Density, volume per atom and formation energy of crystals that contain copper

The density, volume per atom and formation energy shown here for 14 crystals that contain copper were not measured but calculated, with LDA as implemented in GPAW 26.7.0.

| crystal | density (g/cm³) | volume per atom (Å³) | formation energy (eV/atom) |
|---|---|---|---|
| Al7Cu (Fm-3m) | 3.487 | 15.03 | −0.017 |
| Be3Cu (C2/m) | 4.471 | 8.41 | −0.069 |
| CuS (P6_3/mmc) | 4.988 | 15.91 | −0.322 |
| CuSe3 (P4/mmm) | 6.188 | 20.16 | 0.105 |
| Cu2ICl (R-3m) | 6.590 | 18.23 | −0.250 |
| InCuO2 (P6_3/mmc) | 6.622 | 13.19 | −1.351 |
| Al3Cu2Ru (P4/mmm) | 6.744 | 12.68 | −0.422 |
| Al4CuPt (I422) | 6.798 | 14.92 | −0.467 |
| BaCu2Se2 (I4/mmm) | 6.987 | 20.08 | −0.892 |
| Cu2AgSn (P-6m2) | 9.389 | 15.64 | 0.244 |
| Cu2AgGe (Heusler) | 9.458 | 13.50 | 0.093 |
| AlCu9PtIr (Imm2) | 11.545 | 11.82 | −0.065 |
| InCuAu2 (P3m1) | 14.311 | 16.60 | 0.040 |
| AlCuPt2 (P4/mmm) | 14.984 | 13.32 | −0.710 |

The values in the table gave no indication that the volume per atom depended on the formation energy in a systematic way. Of the crystals in the table, CuSe3 had the largest volume per atom, at 20.16 Å³, and Be3Cu the smallest, at 8.41 Å³.